For 15 crystals of space group P3m1, transverse speed of sound, minimum optical phonon frequency, mean nearest-neighbour distance and bulk modulus were calculated with SevenNet-0, using SevenNet 0.13.0.

| crystal | transverse speed of sound (km/s) | min. optical phonon at Γ (cm⁻¹) | mean nearest-neighbour distance (Å) | bulk modulus (GPa) |
|---|---|---|---|---|
| Cd2TeSe | 1.306 | 32.87 | 2.738 | 36.25 |
| ZrHfMoN3 | 1.178 | 23.10 | 2.224 | 209.81 |
| Zn5PbTe6 | 1.360 | 13.62 | 2.716 | 38.03 |
| Hg2SeS | 1.194 | 21.94 | 2.631 | 44.23 |
| In3SbAsP | 1.632 | 33.61 | 2.654 | 39.47 |
| InAg2Au | 0.900 | 37.92 | 2.907 | 72.10 |
| TaNbN2 | 2.266 | 66.21 | 1.962 | 209.47 |
| AlCuIr | 2.025 | 73.78 | 2.534 | 196.80 |
| Si7PbC8 | 4.729 | 57.96 | 1.920 | 176.97 |
| Li3LaSbP | 2.331 | 80.47 | 2.717 | 50.32 |
| Zr4Hf2B5C | 3.413 | 74.04 | 2.407 | 163.92 |
| Mn2HgTe2Se | 1.320 | 21.62 | 2.685 | 44.08 |
| Li3LaBiP | 2.022 | 69.77 | 2.710 | 47.60 |
| MnFe2Co | 3.140 | 92.52 | 2.420 | 167.84 |
| AlCoNi | 2.915 | 135.83 | 2.450 | 161.54 |

Of all crystals here, ZrHfMoN3 has the highest bulk modulus and Cd2TeSe the lowest. The bulk modulus and the mean nearest-neighbour distance tend to move in opposite directions: a higher bulk modulus mostly comes with a smaller mean nearest-neighbour distance. InAg2Au does not fit this trend. Its bulk modulus is higher than that of In3SbAsP (72.10 GPa against 39.47 GPa), yet its mean nearest-neighbour distance is larger (2.907 Å against 2.654 Å).